The minimum optical phonon frequency, Poisson's ratio and elastic constant C12 of 10 crystals of space group P-62m were calculated with MACE-MPA-0 in MACE and are gathered in the table that follows.

```
crystal      min. optical phonon at Γ (cm⁻¹)  Poisson's ratio  C12 (GPa)
Hf3Bi2S3                                  67            0.301      66.02
Li6PtPb2                                  14            0.303      15.42
CoMoGe                                    53            0.353     170.08
Zr3Al3Cu2Rh                              106            0.297      69.52
ZrZnSi                                   102            0.285      87.11
Ti3Co3SiGe2                               81            0.327     119.31
Ti3Co3Si2Pb                               89            0.350      92.90
Ni6Pb2B                                   52            0.460     114.22
PdWGe                                     58            0.381     201.74
FeMoB                                    135            0.297     138.47
```

On the whole, the Poisson's ratio runs against the minimum optical phonon frequency. Where the minimum optical phonon frequency is higher, the Poisson's ratio is usually lower. Not every pair follows it, however. For PdWGe the minimum optical phonon frequency is 58 cm⁻¹ and for Li6PtPb2 it is 14 cm⁻¹, so PdWGe has the higher minimum optical phonon frequency, but its Poisson's ratio of 0.381 is higher than the 0.303 found for Li6PtPb2. The crystals CoMoGe and Ni6Pb2B have nearly the same minimum optical phonon frequency, 53 cm⁻¹ and 52 cm⁻¹, but their Poisson's ratio differs clearly, at 0.353 and 0.460.